## Results for crystals of space group P-4m2 that contain carbon: density and basal-plane product of resistivity and mean free path

The density and basal-plane product of resistivity and mean free path of 10 crystals of space group P-4m2 that contain carbon were computed at the PBEsol level with the unnamed code. The table below gives the results.

| crystal | density (g/cm³) | basal-plane product of resistivity and mean free path (×10⁻¹⁶ Ω m²) |
|---|---|---|
| NbSiC2 | 4.92 | 8.847 |
| MoSiC2 | 5.30 | 7.481 |
| TiTaC2 | 7.89 | 12.721 |
| TaSiC2 | 7.91 | 9.339 |
| ZrTaC2 | 8.29 | 13.503 |
| TiWC2 | 8.36 | 9.585 |
| WSiC2 | 8.38 | 7.018 |
| TaNbC2 | 8.97 | 9.926 |
| VWC2 | 9.02 | 8.996 |
| WGeC2 | 9.19 | 7.604 |

The density and the basal-plane product of resistivity and mean free path showed no evident connection across these crystals. The 4 crystals that contain silicon had a mean density of 6.63 g/cm³. The others had a mean of 8.62 g/cm³.